We calculated the surface energy, band gap and ionisation energy of 11 films that contain zinc with r2SCAN, using VASP, and collect the values below.

```
crystal             crystal structure   film  surface energy (J/m²)  band gap (eV)  ionisation energy (eV)
ZnSnO3(0001)                      R-3  4.7 Å                    0.5            3.1                     6.9
Zn2BeTeS2(010)                   Imm2  3.9 Å                    0.4            2.4                     4.9
CaZnO2(11-20)                    R-3m  6.4 Å                    1.3            2.0                     4.2
Zn2CdS3(100)                   Cmc2_1  5.9 Å                    0.5            3.1                     6.7
ZnHgTeSe(11-20)                  P3m1  8.5 Å                    0.1            1.5                     5.5
MgZnTe2(11-20)                   P3m1  6.6 Å                    0.3            2.7                     5.8
Mg3Zn2CdTe6(10-10)               P31m  6.7 Å                    0.3            2.8                     5.9
MgZn3Cd2O6(10-10)                P31m  5.1 Å                    1.0            1.8                     5.8
MgZnO2(11-20)                    P3m1  4.9 Å                    1.4            2.7                     5.9
ZnHgSe2(11-20)                    R3m  6.2 Å                    0.3            1.5                     5.8
ZnSe(10-10)                  wurtzite  3.5 Å                    0.3            2.8                     6.0
```

The 3 crystals that contain selenium have a mean band gap of 1.9 eV, the others one of 2.6 eV. As the band gap grows, the ionisation energy tends to grow with it, though not in every case. Compare Zn2BeTeS2(010) and ZnHgSe2(11-20): the band gap is 2.4 eV for Zn2BeTeS2(010) and 1.5 eV for ZnHgSe2(11-20), while the ionisation energy is 4.9 eV and 5.8 eV. Against the tendency, the ionisation energy of Zn2BeTeS2(010) is lower. Another exception appears for CaZnO2(11-20) and ZnHgTeSe(11-20). The band gap of CaZnO2(11-20) is larger (2.0 eV against 1.5 eV), while its ionisation energy of 4.2 eV is lower than the 5.5 eV of ZnHgTeSe(11-20).